### A table of electron affinity, band gap and ionisation energy for films with (001) faces

This table covers 10 films with (001) faces. The electron affinity, band gap and ionisation energy shown for each were computed with HSE06@PBE, and the runs were done in GPAW 26.7.0. The structures used here come from an earlier relaxation with PBEsol.

```
crystal        crystal structure    film  electron affinity (eV)  band gap (eV)  ionisation energy (eV)
KI(001)                rock salt  14.0 Å                   1.438           4.94                     6.4
AgCl(001)              rock salt  10.9 Å                   3.998           2.55                     6.6
Na2S(001)                   Pnma   4.2 Å                   1.294           2.47                     3.8
TaAlO4(001)                 P2/c   7.3 Å                   3.012           4.86                     7.9
ZnP2(001)               P4_32_12  18.4 Å                   3.336           2.13                     5.5
LiInO2(001)             I4_1/amd   9.3 Å                   3.908           2.31                     6.2
K2MgH2F2(001)             I4/mmm   6.6 Å                   0.733           4.35                     5.1
AlGaInN3(001)               P2_1   9.8 Å                   4.158           2.79                     7.0
GeSnO4(001)               P2_1/c   7.4 Å                   6.357           2.30                     8.7
MgTa2O6(001)            P4_2/mnm  18.4 Å                   4.074           4.70                     8.8
```

Crystals with a higher ionisation energy mostly have a larger electron affinity as well, though the trend is not strict. Compare KI(001) and ZnP2(001). The ionisation energy is higher for KI(001) (6.4 eV against 5.5 eV), but the electron affinity of KI(001) is smaller (1.438 eV against 3.336 eV), contrary to the trend. Of all the crystals listed, GeSnO4(001) has the largest electron affinity (6.357 eV) and K2MgH2F2(001) the smallest (0.733 eV).